Calculated electronic permittivity, formation energy and effective hole mass of crystals of space group C2/m

Included here are 12 crystals of space group C2/m, each with its electronic permittivity, formation energy and effective hole mass. The calculations were carried out in VASP at the PBE level.

| crystal | electronic relative permittivity | formation energy (eV/atom) | hole mass (mₑ) |
|---|---|---|---|
| TiO2 | 6.1 | -3.08 | 3.71 |
| MgSnO3 | 3.8 | -2.03 | 3.15 |
| Zr3GeO8 | 5.1 | -2.91 | 2.10 |
| ZrSi3O8 | 4.1 | -2.68 | 1.64 |
| Si3CO8 | 4.3 | -1.73 | 1.58 |
| TiGe3O8 | 5.3 | -1.95 | 1.52 |
| Si3SnO8 | 3.8 | -2.28 | 1.38 |
| SiGe3O8 | 4.2 | -1.85 | 1.35 |
| Mg4ZnO5 | 3.5 | -2.45 | 1.25 |
| Sr2P2CCl2 | 4.7 | -1.19 | 0.85 |
| CsRbLi4I6 | 3.3 | -1.41 | 0.77 |
| Y2ScInN4 | 9.4 | -1.23 | 0.65 |

There is no discernible trend connecting effective hole mass with electronic permittivity in this set. Of the crystals listed, CsRbLi4I6 has the lowest electronic permittivity (3.3) and Y2ScInN4 the highest (9.4).